A table of mean nearest-neighbour distance, band gap and ionisation energy for films that contain potassium

For 11 films that contain potassium we calculated the mean nearest-neighbour distance, band gap and ionisation energy with PBEsol, using GPAW 26.7.0, and the results are collected in the table below.

\begin{tabular}{lrrrrr}
\hline
crystal & crystal structure & film & mean nearest-neighbour distance (Å) & band gap (eV) & ionisation energy (eV) \\
\hline
CsKZn2P2(11-20) & – & 8 Å, Cs at the surface & 2.57 & 1.25 & 3.04 \\
KAg2SbTe4(100) & I-42m & 18.3 Å & 2.81 & 0.38 & 4.58 \\
K2Be2AsP(11-20) & P-6m2 & 5.7 Å & 2.42 & 1.44 & 3.97 \\
KSnAs(10-10) & – & 7 Å, As at the surface & 2.84 & 0.44 & 3.22 \\
Cs2KI3(001) & – & 10 Å, Cs at the surface & 3.50 & 3.79 & 4.79 \\
KClO4(001) & Pnma & 10.9 Å & 1.69 & 5.68 & 7.43 \\
KMgBi(100) & – & 7 Å, K at the surface & 3.11 & 0.41 & 3.65 \\
KInTe2(101) & I4/mcm & 11.1 Å & 2.94 & 1.21 & 4.76 \\
K3AuGe4(100) & Pmmn & 16.4 Å & 2.80 & 0.21 & 3.06 \\
KNaCl2(001) & – & 12 Å, Na at the surface & 2.88 & 4.62 & 6.78 \\
KNa2I3(001) & – & 10 Å, Na at the surface & 3.28 & 3.47 & 6.15 \\
\hline
\end{tabular}

On the whole, crystals with a higher ionisation energy also tend to have a larger band gap, although the trend is not without exceptions. KAg2SbTe4(100) and CsKZn2P2(11-20) go against this tendency: with an ionisation energy of 4.58 eV, KAg2SbTe4(100) exceeds CsKZn2P2(11-20) (3.04 eV) in this respect, yet its band gap, 0.38 eV, is smaller than that of CsKZn2P2(11-20), 1.25 eV. Although the ionisation energy is almost identical for Cs2KI3(001) (4.79 eV) and KInTe2(101) (4.76 eV), the band gap is 3.79 eV for the former and 1.21 eV for the latter.